Below are the formation energy, density and Fermi velocity of 11 crystals that contain platinum. Each value comes from a revPBE calculation carried out in SIESTA.

| crystal | structure | formation energy (eV/atom) | density (g/cm³) | mean Fermi velocity (×10⁵ m/s) |
|---|---|---|---|---|
| PtRh | R-3m | 0.0004 | 16.4 | 3.98 |
| Zr2ZnPt | P4mm | -0.6040 | 9.6 | 4.06 |
| Al2Pt | antifluorite | -0.8473 | 7.7 | 9.83 |
| TiAlCoPt | Pmmm | -0.6709 | 9.5 | 3.15 |
| ZrPt | CsCl type | -0.9326 | 12.5 | 5.33 |
| Pt2Si | I4/mmm | -0.6439 | 14.4 | 10.54 |
| Hf2ZnPt | P4mm | -0.6241 | 13.8 | 3.99 |
| Ti2ZnPt | P4mm | -0.5850 | 9.2 | 3.20 |
| CuPt | R-3m | -0.1694 | 15.1 | 7.48 |
| AgPt | R-3m | -0.0395 | 15.0 | 8.03 |
| NiPt | R-3m | -0.0675 | 15.2 | 3.20 |

Among these crystals, TiAlCoPt has the lowest Fermi velocity, 3.15 ×10⁵ m/s, and Pt2Si the highest, 10.54 ×10⁵ m/s. For these crystals, there is no evident connection between the formation energy and the Fermi velocity.